The table lists the formation energy and shear modulus of 12 crystals that contain germanium, as calculated with PET-MAD-S 1.6 in UPET 0.3.1.

| crystal | formation energy (eV/atom) | shear modulus (GPa) |
|---|---|---|
| NbW2MoSi6Ge2 (Pm) | -0.28 | 156.74 |
| W2MoSi5Ge (C2) | -0.22 | 148.95 |
| GeSnC14 (Imm2) | 1.02 | 139.28 |
| TaGe2 (P6_222) | -0.19 | 114.67 |
| Si4GeSnC2 (Pm) | 0.35 | 66.82 |
| SiGe4C7 (Cm) | 0.83 | 60.58 |
| Y4Mg2Ge3Sb (Amm2) | -0.88 | 45.76 |
| Si7GeSn2 (Imm2) | 0.10 | 42.61 |
| Si2GeSn (P31m) | 0.09 | 39.93 |
| Si8Ge6SnPb5 (Pm) | 0.27 | 29.28 |
| MgGePb2N4 (I-4) | 0.11 | 23.51 |
| GeSn3 (P-4m2) | 0.03 | 20.39 |

Across the table, the shear modulus shows no clear dependence on the formation energy. The shear modulus is highest for NbW2MoSi6Ge2 and lowest for GeSn3, with values of 156.74 GPa and 20.39 GPa respectively.